Below are longitudinal speed of sound and elastic constant C12 of 10 crystals of space group P3m1. None of the values is measured. They were computed in VASP 6.6.1 with PBEsol.

```
crystal       longitudinal speed of sound (km/s)  C12 (GPa)
Ta2NbCN2                                     7.0      206.1
ZnGeN2                                       6.7      118.2
ZnSnN2                                       5.8      113.0
Sc2CS                                        6.2       66.3
Al2AsP                                       6.6       55.6
MgZnHgS3                                     4.3       50.9
Zn2CdHgSe2S2                                 3.9       49.5
MgHgSe2                                      3.4       43.4
Al3Bi2As                                     3.9       34.5
MgZnHgTe3                                    3.2       30.3
```

- The trend is positive. A higher elastic constant C12 usually comes with a higher longitudinal speed of sound.
- The trend fails for ZnSnN2 and Al2AsP. By elastic constant C12, ZnSnN2 is ahead: 113.0 GPa against 55.6 GPa. By longitudinal speed of sound, the result is lower for ZnSnN2: 5.8 km/s against 6.6 km/s.
- Of the crystals listed, 3 contain nitrogen. On average, their elastic constant C12 is 145.8 GPa. For the others it is 47.2 GPa.
- At the top of the elastic constant C12 range is Ta2NbCN2, with 206.1 GPa. At the bottom is MgZnHgTe3, with 30.3 GPa.